### Calculated maximum shift of a host atom and defect formation energy for point defects in crystals that contain niobium

The table lists 8 point defects in crystals that contain niobium. For each, it gives the maximum shift of a host atom and defect formation energy. All values were calculated with MACE-MPA-0 in MACE 0.3.16.

| crystal | crystal structure | defect | max. shift of a host atom (Å) | defect formation energy (eV) |
|---|---|---|---|---|
| NbMoN2 | P3m1 | Mo-on-Nb antisite (site 2 of 2), cell of 32 atoms | 0.06 | 1.3 |
| TaNb3P4 | Cm | P vacancy (site 1 of 4), cell of 23 atoms | 0.04 | 3.4 |
| NbAlRu2 | P4/mmm | Ru vacancy, cell of 31 atoms | 0.06 | 2.2 |
| Nb2CO | R-3m | N interstitial, cell of 29 atoms | 0.59 | −0.1 |
| Zr2HfNb3N6 | Amm2 | H interstitial, cell of 25 atoms | 0.04 | 0.8 |
| TaNbCo4 | F-43m | Co-on-Ta antisite, cell of 24 atoms | 0.21 | 0.6 |
| HfTa2NbC4 | I4/mmm | Nb-on-Ta antisite, cell of 32 atoms | 0.02 | 0.2 |
| NbAlO4 | Pbcn | O interstitial, cell of 49 atoms | 0.39 | 2.4 |

The top value of the maximum shift of a host atom belongs to the N interstitial in Nb2CO: 0.59 Å. The bottom value belongs to the Nb-on-Ta antisite in HfTa2NbC4: 0.02 Å. In this set, the defect formation energy does not follow the maximum shift of a host atom in any clear way. The defects are neutral. Their energies refer to atoms exchanged with the pure elements.